The table below lists the maximum zone-centre phonon frequency without LO shift, mean nearest-neighbour distance and minimum optical phonon frequency of 8 crystals that contain cadmium, all calculated with HISS in the unnamed code.

| crystal | structure | max. phonon at Γ, no LO shift (cm⁻¹) | mean nearest-neighbour distance (Å) | min. optical phonon at Γ (cm⁻¹) |
|---|---|---|---|---|
| CdO | wurtzite | 480 | 2.1789 | 66 |
| HfCdN2 | P3m1 | 701 | 2.1692 | 71 |
| Be4CdTe5 | I-4m2 | 531 | 2.4848 | 44 |
| ZnCd3Te4 | P3m1 | 185 | 2.7583 | 27 |
| Cd2Si | antifluorite | 183 | 2.7755 | 108 |
| CdSiAs2 | I-42d | 411 | 2.4229 | 59 |
| CdGeP2 | I-42d | 412 | 2.3787 | 73 |
| Cd2SiO4 | I4/mmm | 808 | 1.9113 | 103 |

There is a general tendency here: where the mean nearest-neighbour distance is larger, the maximum zone-centre phonon frequency without LO shift is usually lower. Comparing Be4CdTe5 and CdGeP2 shows an exception. The mean nearest-neighbour distance is larger for Be4CdTe5 (2.4848 Å) than for CdGeP2 (2.3787 Å). The maximum zone-centre phonon frequency without LO shift, however, is higher for Be4CdTe5 (531 cm⁻¹) than for CdGeP2 (412 cm⁻¹). In this set, Cd2SiO4 has the smallest mean nearest-neighbour distance, at 1.9113 Å, and Cd2Si the largest mean nearest-neighbour distance, at 2.7755 Å.